Computed density and volume per atom across crystals that contain oxygen

We calculated the density and volume per atom for 8 crystals that contain oxygen using PBEsol+D3 in VASP 6.6.1, and the results are gathered in the table. Unlike the other columns, the mean atomic mass comes from the formula alone and needs no calculation.

| crystal | density (g/cm³) | volume per atom (Å³) | mean atomic mass (u) |
|---|---|---|---|
| BPO4 (I-4) | 2.83 | 10.4 | 18 |
| CaO (I4_1md) | 3.50 | 13.3 | 28 |
| TiO2 (P4_2/mnm) | 4.32 | 10.2 | 27 |
| Sr3SnO (Pm-3m) | 5.10 | 25.9 | 80 |
| BaTiO3 (P4mm) | 6.14 | 12.6 | 47 |
| Cu2O (Pn-3m) | 6.39 | 12.4 | 48 |
| NiO (rock salt) | 7.18 | 8.6 | 37 |
| BiClO (P4/nmm) | 8.01 | 18.0 | 87 |

Crystals with a larger volume per atom tend to have a higher mean atomic mass as well, though the trend has exceptions. There are exceptions, BPO4 among them. Its volume per atom (10.4 Å³) is larger than that of NiO (8.6 Å³), while its mean atomic mass (18 u) is lower than that of NiO (37 u).